# Table of distance to the site's neighbours and change in volume per atom for point defects in crystals that contain sodium

The data set covers 8 point defects in crystals that contain sodium. For each crystal it gives distance to the site's neighbours and change in volume per atom, calculated with SevenNet-l3i5+D3(BJ) using SevenNet.

```
crystal,crystal structure,defect,mean distance to neighbours (Å),change in volume (%)
NaBiF4,R-3m,"Se-doped, cell of 24 atoms",2.77,6.9
K4NaCl5,R-3m,"Se-doped, cell of 30 atoms",3.21,1.7
K2NaCl3,P-3m1,"Ba-doped, cell of 24 atoms",3.06,0.5
NaSrIn3P4,P-43m,"Hg-doped, cell of 36 atoms",2.57,0.4
NaNbO3,R3c,"F-doped, cell of 30 atoms",2.27,-0.5
NaAgBr2,R-3m,"Se-doped, cell of 28 atoms",2.81,-0.8
Na2O,antifluorite,"Li-doped, cell of 48 atoms",2.25,-1.2
NaNO2,Imm2,"Zr-doped, cell of 32 atoms",2.23,-3.2
```

The change in volume per atom ranges from −3.2 % for Zr-doped NaNO2 to 6.9 % for Se-doped NaBiF4. A larger change in volume per atom tends to go with a larger distance to the site's neighbours.

Se-doped NaBiF4 and Ba-doped K2NaCl3 run against this tendency. The change in volume per atom of Se-doped NaBiF4 is larger, at 6.9 % against 0.5 %. Yet its distance to the site's neighbours is smaller, at 2.77 Å against 3.06 Å. The mean change in volume per atom is −1.6 % for the 3 crystals that contain oxygen. For the remaining crystals it is 1.7 %.